The table lists distance to the site's neighbours and maximum gap near the Fermi level for 9 point defects in crystals that contain gallium. All values were calculated with r2SCAN+D3(BJ) in the unnamed plane-wave code.

```json
[
  {"crystal": "Ga3In3Te4Se2", "crystal structure": "Cm", "defect": "Sb-doped, cell of 36 atoms", "mean distance to neighbours (Å)": 2.726, "max. gap near the Fermi level (eV)": 0.6},
  {"crystal": "GaBiTeO6", "crystal structure": "P312", "defect": "Al-doped, cell of 54 atoms", "mean distance to neighbours (Å)": 1.911, "max. gap near the Fermi level (eV)": 2.9},
  {"crystal": "GaInN2", "crystal structure": "Cm", "defect": "P-doped, cell of 36 atoms", "mean distance to neighbours (Å)": 2.314, "max. gap near the Fermi level (eV)": 0.5},
  {"crystal": "GaS", "crystal structure": "R-3m", "defect": "25% Al", "mean distance to neighbours (Å)": 2.351, "max. gap near the Fermi level (eV)": 1.8},
  {"crystal": "Sc2GaIn2N5", "crystal structure": "Cm", "defect": "O-doped, cell of 30 atoms", "mean distance to neighbours (Å)": 2.320, "max. gap near the Fermi level (eV)": 2.1},
  {"crystal": "Ga3InTe2Se2", "crystal structure": "P3m1", "defect": "Al-doped, cell of 32 atoms", "mean distance to neighbours (Å)": 2.459, "max. gap near the Fermi level (eV)": 0.9},
  {"crystal": "GaIn3Se3S", "crystal structure": "P3m1", "defect": "Pb-doped, cell of 32 atoms", "mean distance to neighbours (Å)": 2.834, "max. gap near the Fermi level (eV)": 0.2},
  {"crystal": "NbGaO4", "crystal structure": "C2/m", "defect": "S-doped, cell of 36 atoms", "mean distance to neighbours (Å)": 2.249, "max. gap near the Fermi level (eV)": 2.9},
  {"crystal": "GaIn2Se3", "crystal structure": "P1", "defect": "Ge-doped, cell of 36 atoms", "mean distance to neighbours (Å)": 2.582, "max. gap near the Fermi level (eV)": 0.6}
]
```

Distance to the site's neighbours ranges from 1.911 Å for Al-doped GaBiTeO6 to 2.834 Å for Pb-doped GaIn3Se3S. The maximum gap near the Fermi level mostly runs against the distance to the site's neighbours. A larger distance to the site's neighbours tends to mean a smaller maximum gap near the Fermi level.

Compare Al-doped Ga3InTe2Se2 with P-doped GaInN2. Al-doped Ga3InTe2Se2 has the larger distance to the site's neighbours (2.459 Å against 2.314 Å), but its maximum gap near the Fermi level is larger (0.9 eV against 0.5 eV). Crystals that contain selenium number 4. On average their distance to the site's neighbours is 2.650 Å. For the remaining crystals it is 2.229 Å. Similar distance to the site's neighbours does not mean similar maximum gap near the Fermi level here. P-doped GaInN2 and O-doped Sc2GaIn2N5 have 2.314 Å and 2.320 Å, but 0.5 eV and 2.1 eV.